Calculated surface energy and mean nearest-neighbour distance of films with (110) faces

The following table gives the calculated surface energy and mean nearest-neighbour distance of 7 films with (110) faces. The calculations were carried out with HSE06 in the unnamed code.

| crystal | crystal structure | film | surface energy (J/m²) | mean nearest-neighbour distance (Å) |
|---|---|---|---|---|
| AlWO4(110) | C2/m | 4.8 Å | 1.353 | 1.82 |
| Ca2Ge3O8(110) | C2/m | 5.1 Å | 0.797 | 1.83 |
| LaNbO4(110) | C2/c | 4.9 Å | 0.789 | 1.91 |
| Sr2ZnAsP(110) | Cmc2_1 | 4.1 Å | 0.662 | 2.58 |
| Pb7Se2S5(110) | C2/m | 8.2 Å | 0.313 | 2.73 |
| CuBSe2(110) | I-42d | 3.7 Å | 0.178 | 2.05 |
| AuSbTe(110) | C2/c | 8.4 Å | 0.137 | 2.70 |

A tendency is seen for the surface energy to decrease as the mean nearest-neighbour distance increases: crystals with a larger mean nearest-neighbour distance mostly show a lower surface energy. The tendency does not hold for Sr2ZnAsP(110) and CuBSe2(110). Here Sr2ZnAsP(110) has the larger mean nearest-neighbour distance (2.58 Å, against 2.05 Å for CuBSe2(110)), but its surface energy, 0.662 J/m², is higher than the 0.178 J/m² found for CuBSe2(110).